**Comparing distance to the site's neighbours and change in volume per atom in point defects in crystals that contain nitrogen**

Each row of the table is one of 16 point defects in crystals that contain nitrogen, and the columns give the distance to the site's neighbours and change in volume per atom. These numbers were not measured but calculated, with PBE in Quantum ESPRESSO 7.5.

| crystal | crystal structure | defect | mean distance to neighbours (Å) | change in volume (%) |
|---|---|---|---|---|
| HfTiBN | R3m | 14.3% Se | 2.5251 | 4.02 |
| GaInN2 | Pmn2_1 | 25% S | 2.4645 | 19.36 |
| Ta2AlMoN2 | P4mm | S-doped, cell of 24 atoms | 2.4343 | 3.88 |
| Al2Ga2P3N | Pm | 16.7% S | 2.4234 | 0.34 |
| ScN | I4/mmm | 12.5% Ge, −3% biaxial strain in the (001) plane | 2.3870 | 5.08 |
| YIn3N4 | Pm-3m | 6.25% C | 2.3855 | 0.55 |
| YSc7N8 | R-3m | 4.17% O | 2.3573 | −0.24 |
| YSc4N5 | Immm | Zr-doped, cell of 30 atoms | 2.2688 | 0.15 |
| Hf3TiCN3 | P4mm | 16.7% Nb | 2.2575 | −1.36 |
| InN | wurtzite | 25% C, −1.5% biaxial strain in the (0001) plane | 2.2165 | 2.05 |
| Hf3Ti2N5 | Immm | 10% C | 2.1739 | 0.73 |
| TiWN2 | P-6m2 | 25% C | 2.1716 | 1.39 |
| Ga3In5N8 | P-4 | Sn-doped, cell of 32 atoms | 2.1070 | 2.47 |
| AlGa4In3N8 | Pm | 12.5% C | 2.0953 | 1.40 |
| VN | WC type | 25% C | 2.0719 | 1.78 |
| BN | I-4m2 | 25% Si, −2% biaxial strain in the (001) plane | 1.7046 | 7.80 |

The crystal with the largest distance to the site's neighbours is HfTiBN with 14.3% Se (2.5251 Å), and the one with the smallest distance to the site's neighbours is BN with 25% Si (1.7046 Å). Sorting the crystals by distance to the site's neighbours does not bring any order into the change in volume per atom. In this table, the two properties are not clearly related. GaInN2 with 25% S and S-doped Ta2AlMoN2 have nearly the same distance to the site's neighbours, 2.4645 Å and 2.4343 Å, but their change in volume per atom differs clearly: 19.36 % against 3.88 %.